Below are 11 films that contain zinc, each with its electron affinity and band gap as calculated with PBE+D3 in SIESTA. A relaxation with PBEsol precedes these calculations and supplies the crystal structures.

```
crystal	crystal structure	film	electron affinity (eV)	band gap (eV)
ZnGeN2(11-20)	R3m	8.0 Å	4.9	0.47
ZnSnSb2(110)	I-42d	4.4 Å	4.1	0.58
MgZn2CdO4(11-20)	P3m1	8.3 Å	4.1	1.45
ZnHgTeSe(11-20)	P3m1	6.5 Å	3.8	1.71
ZnCdNCl(11-20)	R3m	3.5 Å	3.6	1.76
ZnCd3Se2S2(11-20)	R3m	4.1 Å	3.5	2.44
Li2ZnGeO4(010)	C2/m	5.8 Å	3.4	2.83
Zn2TeSe(11-20)	R3m	6.2 Å	3.3	1.96
Zn5Te4Se(100)	Imm2	6.4 Å	3.3	1.88
MgZn2Cd2Te5(010)	Imm2	6.7 Å	3.3	1.79
MgZn3SeS3(010)	Cm	5.8 Å	3.1	3.08
```

Where the electron affinity is larger, the band gap is mostly smaller. The tendency does not hold between ZnCd3Se2S2(11-20) and MgZn2Cd2Te5(010): the electron affinity is 3.5 eV for ZnCd3Se2S2(11-20) and 3.3 eV for MgZn2Cd2Te5(010), but the band gap is 2.44 eV for ZnCd3Se2S2(11-20) and 1.79 eV for MgZn2Cd2Te5(010), so ZnCd3Se2S2(11-20) has the larger band gap. The electron affinity ranges from 3.1 eV for MgZn3SeS3(010) to 4.9 eV for ZnGeN2(11-20). Among the 5 crystals that contain selenium, the mean electron affinity is 3.4 eV, against 3.9 eV for all other entries.